# The defect formation energy and density of states near the Fermi level of titanium vacancies in crystals that contain carbon compared

The defect formation energy and density of states near the Fermi level of 15 titanium vacancies in crystals that contain carbon were calculated with PBEsol in VASP 6.6.1, and the results are collected in the following table.

```
crystal     crystal structure                                              defect  defect formation energy (eV)  DOS within 0.4 eV of the Fermi level (states/eV per atom)
Ti2CO                    R-3m                        Ti vacancy, cell of 27 atoms                          3.43                                                       0.34
Ti3NbCN3                  R3m          Ti vacancy (site 3 of 3), cell of 31 atoms                          4.18                                                       0.34
Ti8CN3                  P-4m2          Ti vacancy (site 1 of 4), cell of 23 atoms                          4.20                                                       0.67
Ti4HgPbC2               P-6m2          Ti vacancy (site 1 of 2), cell of 31 atoms                          4.20                                                       0.53
Ti4CN3                  Pm-3m          Ti vacancy (next to 6 N), cell of 31 atoms                          4.21                                                       0.32
HfTi3CN                  Amm2  Ti vacancy (next to 1 C and 2 N), cell of 23 atoms                          4.21                                                       0.67
TiAl2Mo3C2               P3m1                        Ti vacancy, cell of 31 atoms                          4.57                                                       0.50
TiTaNb2C2                P3m1                        Ti vacancy, cell of 23 atoms                          5.03                                                       0.57
Ti3CN2                   Immm          Ti vacancy (site 2 of 2), cell of 29 atoms                          5.19                                                       0.27
HfTi3C2N2              P4/mmm  Ti vacancy (next to 2 C and 4 N), cell of 31 atoms                          5.35                                                       0.25
TiTaNbC3                   Pm          Ti vacancy (site 2 of 2), cell of 23 atoms                          6.50                                                       0.27
TiTa2NbC4                 R3m                        Ti vacancy, cell of 31 atoms                          6.81                                                       0.30
Ti3SiC2              P6_3/mmc          Ti vacancy (6-fold site), cell of 47 atoms                          7.80                                                       0.27
Hf3TiC4                  Pmmm                        Ti vacancy, cell of 31 atoms                          8.86                                                       0.25
ZrTiC2                   R-3m                        Ti vacancy, cell of 27 atoms                          9.25                                                       0.28
```

As a rule, though not without exceptions, a higher defect formation energy goes together with a lower density of states near the Fermi level in this table. A case that runs against it is the Ti vacancy in HfTi3CN, whose defect formation energy of 4.21 eV exceeds the 3.43 eV of the Ti vacancy in Ti2CO, while its density of states near the Fermi level of 0.67 states/eV per atom is higher than the value for the Ti vacancy in Ti2CO, 0.34 states/eV per atom. The crystals the Ti vacancy in Ti4HgPbC2 and the Ti vacancy in Ti4CN3 have nearly the same defect formation energy, 4.20 eV and 4.21 eV, yet their density of states near the Fermi level differs clearly: 0.53 states/eV per atom against 0.32 states/eV per atom. The defect formation energy is highest for the Ti vacancy in ZrTiC2, at 9.25 eV, and lowest for the Ti vacancy in Ti2CO, at 3.43 eV. The defect energies are for neutral defects, with atoms exchanged with the pure elements.